# Calculated formation energy, density and density of states near the Fermi level of crystals of four elements

Using SIESTA 5.4.2 with LDA, the formation energy, density and density of states near the Fermi level were calculated for 10 crystals of four elements, and the results are gathered in the table.

```
crystal	structure	formation energy (eV/atom)	density (g/cm³)	DOS within 0.2 eV of the Fermi level (states/eV per atom)
NiPt2IrSi4	Pm	-0.73	11.38	0.2
WMoBi2I2	P-6m2	0.38	10.77	1.0
Al4NiIr2Ru	Cmmm	-0.85	10.71	0.3
TaAlCoCu	Pmm2	-0.08	10.56	0.6
In2W2GeP	Amm2	0.06	10.45	0.5
PtMoTe2Se2	P-6m2	-0.26	8.89	0.4
Al3NiCuPt	P4mm	-0.66	8.75	0.3
TaMoTe2Se2	P-6m2	-0.41	8.54	0.8
CdSiGe2Te5	P3m1	-0.05	6.61	0.5
Sn2TeSeS2	P3m1	-0.35	5.67	0.2
```

The density spans from 5.67 g/cm³ for Sn2TeSeS2 up to 11.38 g/cm³ for NiPt2IrSi4. No obvious connection between the density and the formation energy emerges from these values. Compare Al4NiIr2Ru (density 10.71 g/cm³, formation energy −0.85 eV/atom) with TaAlCoCu (density 10.56 g/cm³, formation energy −0.08 eV/atom): nearly equal in density, yet clearly apart in formation energy. The mean density is 7.43 g/cm³ among the 4 crystals that contain tellurium and 10.44 g/cm³ among the rest.

Calculations of this kind do not tell us whether all of these crystals can actually be made, and some of them exist only on paper.